Crystals of two elements compared by mean nearest-neighbour distance and density

For 8 crystals of two elements, the table gives the mean nearest-neighbour distance and density that SevenNet-l3i5 calculations in SevenNet 0.13.0 yield. We take the mean atomic mass from the chemical formula. No calculation is needed for it.

```
crystal,structure,mean nearest-neighbour distance (Å),density (g/cm³),mean atomic mass (u)
MnSi2,I4/mcm,2.35,4.9,37.0
V3Al,Pm-3n,2.48,5.4,45.0
SnC,P3m1,2.20,6.6,65.4
Mn2Sn,P6_3/mmc,2.65,7.9,76.2
Al2Pt,antifluorite,2.57,7.9,83.0
YSe,zinc blende,2.79,4.2,83.9
ZnTe,P3m1,2.68,5.4,96.5
CsBi2,cubic Laves,3.67,7.7,183.6
```

When we move to crystals whose mean atomic mass is higher, the mean nearest-neighbour distance mostly becomes larger too. Compare SnC with MnSi2: the mean atomic mass is 65.4 u for SnC and 37.0 u for MnSi2, while the mean nearest-neighbour distance is 2.20 Å and 2.35 Å. So the crystal with the higher mean atomic mass here has the smaller mean nearest-neighbour distance. The mean nearest-neighbour distance ranges from 2.20 Å for SnC to 3.67 Å for CsBi2.